## Crystals that contain carbon: calculated density and mean nearest-neighbour distance

We calculated the density and mean nearest-neighbour distance of 11 crystals that contain carbon with r2SCAN+rVV10 in VASP 6.6.1. The table gives the values. No calculation was needed for the mean atomic mass, which followed from the formula.

| crystal | structure | density (g/cm³) | mean nearest-neighbour distance (Å) | mean atomic mass (u) |
|---|---|---|---|---|
| TaVC2 | P-6 | 9.762 | 2.0620 | 64 |
| HfTiC2 | P4/mmm | 9.152 | 2.2429 | 63 |
| GePbC2 | R3m | 8.257 | 2.0504 | 76 |
| Ge2CO2 | I-4m2 | 5.322 | 1.8430 | 38 |
| Rb2PtC2 | P-3m1 | 5.031 | 2.1507 | 78 |
| TiC | rock salt | 4.916 | 2.1625 | 30 |
| Si3GeC4 | Pm-3m | 4.886 | 2.0572 | 26 |
| ZrSiC2 | P6_3mc | 4.487 | 1.9713 | 36 |
| Si7Ge2C5 | R3m | 3.605 | 1.9563 | 29 |
| Mg3BeC8 | Immm | 2.087 | 1.5228 | 15 |
| CO2 | P4_2/mnm | 1.861 | 1.1674 | 15 |

- In this set, the density was highest for TaVC2, with 9.762 g/cm³, and lowest for CO2, with 1.861 g/cm³.
- The density and the mean atomic mass mostly rose together: crystals with a higher density generally showed a higher mean atomic mass.
- HfTiC2 did not follow this tendency. Its density was higher than that of Rb2PtC2 (9.152 g/cm³ against 5.031 g/cm³), yet its mean atomic mass was lower, at 63 u against 78 u.
- Although the atoms of Rb2PtC2 were heavier, it was the less dense of the two because they took up more room, with a volume per atom of 25.7 Å³ against 11.4 Å³ for HfTiC2.